### Calculated outward shift of the neighbours and maximum shift of a host atom of point defects in crystals that contain carbon

This memo reports the outward shift of the neighbours and maximum shift of a host atom of 10 point defects in crystals that contain carbon. All values were calculated with Tersoff using LAMMPS.

```json
[
  {"crystal": "Si11C", "crystal structure": "Cm", "defect": "Si vacancy (site 2 of 11), cell of 35 atoms", "mean outward shift of neighbours (Å)": -0.1, "max. shift of a host atom (Å)": 0.18},
  {"crystal": "Si3C5", "crystal structure": "P-43m", "defect": "C vacancy (next to 1 C), cell of 31 atoms", "mean outward shift of neighbours (Å)": 0.3, "max. shift of a host atom (Å)": 0.29},
  {"crystal": "Si7C", "crystal structure": "Cm", "defect": "Si-on-C antisite, −0.75% biaxial strain in the (001) plane, cell of 32 atoms", "mean outward shift of neighbours (Å)": 0.3, "max. shift of a host atom (Å)": 0.38},
  {"crystal": "Si3C", "crystal structure": "P3m1", "defect": "Si-on-C antisite (site 1 of 3), cell of 36 atoms", "mean outward shift of neighbours (Å)": 0.3, "max. shift of a host atom (Å)": 0.38},
  {"crystal": "SiC", "crystal structure": "P3m1", "defect": "C vacancy (site 2 of 3), cell of 23 atoms", "mean outward shift of neighbours (Å)": 0.4, "max. shift of a host atom (Å)": 0.39},
  {"crystal": "Si9C", "crystal structure": "I-4m2", "defect": "C vacancy, cell of 49 atoms", "mean outward shift of neighbours (Å)": 0.4, "max. shift of a host atom (Å)": 0.42},
  {"crystal": "Si3C2", "crystal structure": "R-3m", "defect": "C-on-Si antisite (next to 1 C), cell of 40 atoms", "mean outward shift of neighbours (Å)": -0.4, "max. shift of a host atom (Å)": 0.44},
  {"crystal": "Si5C", "crystal structure": "P-6m2", "defect": "Si vacancy (site 1 of 5), cell of 35 atoms", "mean outward shift of neighbours (Å)": 0.4, "max. shift of a host atom (Å)": 0.56},
  {"crystal": "Si15C", "crystal structure": "Amm2", "defect": "Si vacancy (site 8 of 11), cell of 31 atoms", "mean outward shift of neighbours (Å)": 0.4, "max. shift of a host atom (Å)": 0.59},
  {"crystal": "Si5C3", "crystal structure": "Cm", "defect": "C vacancy (site 3 of 3), cell of 31 atoms", "mean outward shift of neighbours (Å)": -0.2, "max. shift of a host atom (Å)": 1.28}
]
```

From these data, no systematic connection between outward shift of the neighbours and maximum shift of a host atom can be identified. Of the crystals in the table, the C vacancy in Si5C3 has the largest maximum shift of a host atom, at 1.28 Å, and the Si vacancy in Si11C has the smallest, at 0.18 Å.